We look at 8 crystals of the Cu3Au type in this table. The columns hold the mean nearest-neighbour distance and formation energy. Every value was calculated with GPAW using revPBE.

```
crystal,mean nearest-neighbour distance (Å),formation energy (eV/atom)
FePt3,2.7784,-0.2093
GaFe3,2.6118,-0.1311
Ag3Pt,2.9132,0.0090
VIr3,2.7182,-0.4760
Mg3Sn,3.1953,-0.1268
Pt3Sn,2.8814,-0.3653
TiNi3,2.5676,-0.4580
Nb3Sn,2.9952,-0.0739
```

Start with the extremes. Mg3Sn has the largest mean nearest-neighbour distance in the table, at 3.1953 Å. TiNi3 has the smallest, at 2.5676 Å. The formation energy and the mean nearest-neighbour distance tend to rise together in this table. A crystal with a higher formation energy will most often have a larger mean nearest-neighbour distance. A few may break the pattern. The trend does not hold for every pair. Compare GaFe3 with Pt3Sn. The formation energy of GaFe3 is -0.1311 eV/atom, that of Pt3Sn is -0.3653 eV/atom. But the mean nearest-neighbour distance of GaFe3 is smaller, at 2.6118 Å against 2.8814 Å.